Table of surface energy, minimum direct gap and ionisation energy for films that contain selenium

For 9 films that contain selenium we calculated the surface energy, minimum direct gap and ionisation energy with PBE in GPAW, and the results are gathered in the table below.

| crystal | crystal structure | film | surface energy (J/m²) | minimum direct gap (eV) | ionisation energy (eV) |
|---|---|---|---|---|---|
| Pd2TeSe3(100) | P2_1 | 12.1 Å | 0.4 | 0.64 | 4.80 |
| SrAgSeF(100) | P4/nmm | 10.5 Å | 0.6 | 0.66 | 3.78 |
| CdSe(10-10) | wurtzite | 15.2 Å | 0.2 | 1.00 | 5.70 |
| Ga2Se3(010) | Cc | 12.0 Å | 0.3 | 1.30 | 5.45 |
| Zn2SeS(010) | Pmc2_1 | 20.5 Å | 0.3 | 1.59 | 5.71 |
| Cd3Se2S(110) | Cmc2_1 | 8.5 Å | 0.3 | 1.60 | 5.92 |
| Zn6Se5S(010) | Cm | 12.1 Å | 0.3 | 1.74 | 5.76 |
| Zn2CdSeS2(100) | Imm2 | 8.0 Å | 0.3 | 1.84 | 5.87 |
| MgCd2Se3(10-10) | P6_3mc | 3.8 Å | 0.2 | 2.02 | 5.73 |

As a rule of thumb for this table, a higher ionisation energy goes along with a larger minimum direct gap, though not in every case. The tendency does not hold for Cd3Se2S(110) and MgCd2Se3(10-10). Although the ionisation energy of Cd3Se2S(110) is higher (5.92 eV against 5.73 eV), its minimum direct gap is smaller than that of MgCd2Se3(10-10) (1.60 eV against 2.02 eV). A similar ionisation energy does not guarantee a similar minimum direct gap, as CdSe(10-10) and Zn6Se5S(010) show. Their ionisation energy values are 5.70 eV and 5.76 eV, but their minimum direct gap values are 1.00 eV and 1.74 eV. MgCd2Se3(10-10) shows the largest minimum direct gap in this set, 2.02 eV, and Pd2TeSe3(100) the smallest, 0.64 eV.